# Computed density of states near the Fermi level and work function for sheets that contain tellurium

For 6 sheets that contain tellurium, the density of states near the Fermi level and work function given here were obtained from LDA calculations carried out with CP2K 2026.2. The crystal structures used here had been relaxed beforehand with PBE+D3(BJ).

| crystal | form | DOS within 0.2 eV of the Fermi level (states/eV per atom) | work function (eV) |
|---|---|---|---|
| GaSbTeSe2 | single layer | 0.320 | 5.40 |
| LaYTe6 | single layer | 0.253 | 5.25 |
| ZrTe2 | 2 layers | 0.316 | 5.15 |
| VTeSe | 2 layers | 0.648 | 5.13 |
| TiTe2 | single layer | 0.490 | 5.05 |
| MoTe2 | 2 layers | 0.305 | 4.67 |

The density of states near the Fermi level is highest for VTeSe, at 0.648 states/eV per atom, and lowest for LaYTe6, at 0.253 states/eV per atom. No evident connection between the work function and the density of states near the Fermi level emerges from these data. ZrTe2 and VTeSe have nearly the same work function, 5.15 eV and 5.13 eV, but clearly different values of the density of states near the Fermi level, 0.316 states/eV per atom and 0.648 states/eV per atom.